Calculated mean nearest-neighbour distance, minimum direct gap and density, crystals that contain chlorine

Below: mean nearest-neighbour distance, minimum direct gap and density for 12 crystals that contain chlorine, as calculated with rev-vdW-DF2 in VASP 6.6.1. Mean atomic mass was not a result of the runs. It was worked out from each formula.

\begin{tabular}{lrrrrr}
\hline
crystal & structure & mean nearest-neighbour distance (Å) & mean atomic mass (u) & minimum direct gap (eV) & density (g/cm³) \\
\hline
AgCl & Cmcm & 2.729 & 71.66 & 1.865 & 5.9 \\
GaInBr2Cl2 & C2/m & 2.592 & 69.21 & 1.888 & 4.3 \\
PdCl2 & C2/m & 2.322 & 59.11 & 1.007 & 4.2 \\
TeCl4 & I4\_1/amd & 2.478 & 53.88 & 2.900 & 3.0 \\
TaI2Cl2 & Immm & 2.529 & 101.13 & 1.020 & 5.6 \\
Sn4AsClF4 & Cm & 2.333 & 66.12 & 0.572 & 5.2 \\
Ge2NCl & Pmn2\_1 & 2.151 & 48.68 & 1.032 & 4.5 \\
BiTeCl & P6\_3mc & 3.004 & 124.01 & 1.165 & 6.2 \\
CoIrCl6 & C2 & 2.269 & 57.98 & 0.892 & 4.6 \\
Co2I3Cl3 & Amm2 & 2.388 & 75.61 & 0.680 & 4.7 \\
YbGeAsCl & R3m & 2.660 & 89.01 & 1.113 & 5.9 \\
PbCl2 & CdI2 type & 2.921 & 92.70 & 2.907 & 5.0 \\
\hline
\end{tabular}

PbCl2 came out with the largest minimum direct gap (2.907 eV), while Sn4AsClF4 had the smallest minimum direct gap (0.572 eV). Crystals with a larger minimum direct gap mostly had a larger mean nearest-neighbour distance as well. Against this tendency, the mean nearest-neighbour distance of Ge2NCl (2.151 Å) was smaller than that of Co2I3Cl3 (2.388 Å), even though Ge2NCl had the larger minimum direct gap (1.032 eV against 0.680 eV). Another exception was found for TeCl4 and BiTeCl. TeCl4 showed a larger minimum direct gap than BiTeCl, 2.900 eV against 1.165 eV, while its mean nearest-neighbour distance was smaller, 2.478 Å against 3.004 Å.